The table lists the electron–phonon coupling constant and Young's modulus of 18 crystals of the CsCl type, which I calculated with r2SCAN in the unnamed code.

| crystal | electron–phonon coupling λ | Young's modulus (GPa) |
|---|---|---|
| LiAg | 0.40 | 37.9 |
| LiMg | 0.32 | 44.4 |
| LaMg | 0.63 | 51.0 |
| CaCd | 0.35 | 52.7 |
| CaPd | 0.14 | 58.3 |
| YMg | 0.39 | 67.5 |
| MgAu | 0.39 | 87.4 |
| YAu | 0.57 | 87.6 |
| ScAg | 0.38 | 89.1 |
| InPd | 0.48 | 94.2 |
| ScCd | 0.25 | 95.7 |
| LuAu | 0.49 | 113.4 |
| GaNi | 0.48 | 135.8 |
| TaMo | 0.27 | 203.1 |
| ZrRu | 0.16 | 229.8 |
| GaRu | 0.51 | 271.5 |
| AlRu | 0.39 | 302.1 |
| RuSi | 0.16 | 309.0 |

At the top of the range in electron–phonon coupling constant is LaMg with 0.63, at the bottom CaPd with 0.14. Across these crystals, the Young's modulus shows no clear dependence on the electron–phonon coupling constant. The mean electron–phonon coupling constant is 0.48 for the 3 crystals that contain gold and 0.35 for the remaining ones.